The table below lists the minimum optical phonon frequency, maximum zone-centre phonon frequency without LO shift and mean nearest-neighbour distance of 8 crystals of space group Immm, calculated with PET-OMat-S in UPET 0.3.1. The column for mean atomic mass came from the formula alone, not from the calculations.

| crystal | mean atomic mass (u) | min. optical phonon at Γ (cm⁻¹) | max. phonon at Γ, no LO shift (cm⁻¹) | mean nearest-neighbour distance (Å) |
|---|---|---|---|---|
| Mn2Pt | 102 | 148.2 | 283.4 | 2.6875 |
| Ti4NbN5 | 35 | 129.6 | 560.9 | 2.1237 |
| Zr4NbN5 | 53 | 101.8 | 505.4 | 2.2738 |
| Zr2Ti2VN5 | 40 | 93.7 | 574.5 | 2.1641 |
| Hf4NbN5 | 88 | 79.5 | 528.5 | 2.2378 |
| AgAu2 | 167 | 62.3 | 128.8 | 2.9215 |
| AlIn5Sb6 | 111 | -30.2 | 206.2 | 3.0787 |
| Au3BrCl2 | 124 | -178.2 | 155.9 | 2.6484 |

Mn2Pt came out with the highest minimum optical phonon frequency, 148.2 cm⁻¹, while Au3BrCl2 had the lowest minimum optical phonon frequency, -178.2 cm⁻¹. As a tendency, a higher minimum optical phonon frequency went with a lower mean atomic mass in this table. Comparing Mn2Pt with Zr2Ti2VN5 gave an exception. Mn2Pt had a higher minimum optical phonon frequency, 148.2 cm⁻¹ against 93.7 cm⁻¹, and still a mean atomic mass that was higher, 102 u against 40 u. For the 4 crystals that contain nitrogen, the mean minimum optical phonon frequency came to 101.2 cm⁻¹, compared with 0.5 cm⁻¹ for the others. We recorded imaginary phonon frequencies as negative numbers in the table. Any such value indicated that the structure was not stable as it stood.